**Computed mean nearest-neighbour distance, band gap and ionisation energy across single layers**

Each of the 15 single layers in the table was calculated with PBEsol in VASP, and the columns give the resulting mean nearest-neighbour distance, band gap and ionisation energy.

| crystal | mean nearest-neighbour distance (Å) | band gap (eV) | ionisation energy (eV) |
|---|---|---|---|
| ZnCdI4 | 2.86 | 2.2 | 6.132 |
| AsI3 | 2.84 | 2.2 | 6.131 |
| MnBiSbSe4 | 2.74 | 0.3 | 4.886 |
| PtSnTe4 | 2.72 | 0.0 | 4.896 |
| ZnSnI4Br2 | 2.72 | 1.2 | 6.330 |
| ZnSnI2Br4 | 2.66 | 1.6 | 6.610 |
| MgZnBr4 | 2.62 | 3.5 | 7.116 |
| ZrHfSnSe5S | 2.61 | 0.5 | 5.810 |
| YBrO | 2.52 | 4.6 | 7.189 |
| Zr2TiSe3S3 | 2.50 | 0.2 | 5.566 |
| Pt3Te2Se2S2 | 2.46 | 0.8 | 5.136 |
| BeAl2S4 | 2.23 | 1.7 | 5.146 |
| PbPS3 | 2.22 | 2.1 | 6.016 |
| CoPS4 | 2.09 | 0.8 | 5.693 |
| LiClO4 | 1.55 | 6.0 | 7.964 |

The highest ionisation energy in the table belongs to LiClO4 (7.964 eV), the lowest to MnBiSbSe4 (4.886 eV). In this table, ionisation energy and band gap tend to rise together. ZnSnI4Br2 has a higher ionisation energy than PbPS3 (6.330 eV against 6.016 eV), yet its band gap is smaller: 1.2 eV against 2.1 eV. Averaged over the 4 crystals that contain bromine, the ionisation energy is 6.811 eV, compared with 5.761 eV for the rest.